Calculated mean nearest-neighbour distance, band gap, ionisation energy and surface energy for 9 films with (100) faces (PBEsol, VASP 6.6.1).

```json
[
  {"crystal": "Sc2Al2InN5(100)", "crystal structure": "C2/m", "film": "8.8 Å", "mean nearest-neighbour distance (Å)": 2.01, "band gap (eV)": 0.262, "ionisation energy (eV)": 3.994, "surface energy (J/m²)": 2.82},
  {"crystal": "Sc3Ga2N5(100)", "crystal structure": "C2/m", "film": "18.0 Å", "mean nearest-neighbour distance (Å)": 2.09, "band gap (eV)": 0.890, "ionisation energy (eV)": 4.373, "surface energy (J/m²)": 2.71},
  {"crystal": "Pb2SeS(100)", "crystal structure": "P4/nmm", "film": "8.6 Å", "mean nearest-neighbour distance (Å)": 2.79, "band gap (eV)": 1.023, "ionisation energy (eV)": 4.563, "surface energy (J/m²)": 0.33},
  {"crystal": "Al2GaP3(100)", "crystal structure": "Imm2", "film": "5.8 Å", "mean nearest-neighbour distance (Å)": 2.34, "band gap (eV)": 0.374, "ionisation energy (eV)": 5.580, "surface energy (J/m²)": 1.02},
  {"crystal": "GaB2N3(100)", "crystal structure": "Imm2", "film": "6.8 Å", "mean nearest-neighbour distance (Å)": 1.58, "band gap (eV)": 2.015, "ionisation energy (eV)": 5.774, "surface energy (J/m²)": 1.81},
  {"crystal": "ZrHfO4(100)", "crystal structure": "Pmmn", "film": "3.6 Å", "mean nearest-neighbour distance (Å)": 1.98, "band gap (eV)": 3.622, "ionisation energy (eV)": 6.136, "surface energy (J/m²)": 0.99},
  {"crystal": "Ag5Br2Cl3(100)", "crystal structure": "Immm", "film": "3.9 Å", "mean nearest-neighbour distance (Å)": 2.42, "band gap (eV)": 2.277, "ionisation energy (eV)": 6.271, "surface energy (J/m²)": 0.16},
  {"crystal": "MgSiO3(100)", "crystal structure": "C2/m", "film": "10.3 Å", "mean nearest-neighbour distance (Å)": 1.77, "band gap (eV)": 3.183, "ionisation energy (eV)": 6.526, "surface energy (J/m²)": 1.13},
  {"crystal": "CdSeO4(100)", "crystal structure": "Pmn2_1", "film": "9.9 Å", "mean nearest-neighbour distance (Å)": 1.76, "band gap (eV)": 2.123, "ionisation energy (eV)": 7.936, "surface energy (J/m²)": 0.36}
]
```

The highest ionisation energy in the table is that of CdSeO4(100) (7.936 eV), the lowest that of Sc2Al2InN5(100) (3.994 eV). The band gap broadly follows the ionisation energy: a higher ionisation energy usually comes with a larger band gap.

Against the trend, CdSeO4(100) has a band gap of 2.123 eV, smaller than the 3.622 eV of ZrHfO4(100), even though its ionisation energy of 7.936 eV is higher than the 6.136 eV of ZrHfO4(100). The 3 crystals that contain oxygen have a mean ionisation energy of 6.866 eV, the others one of 5.093 eV.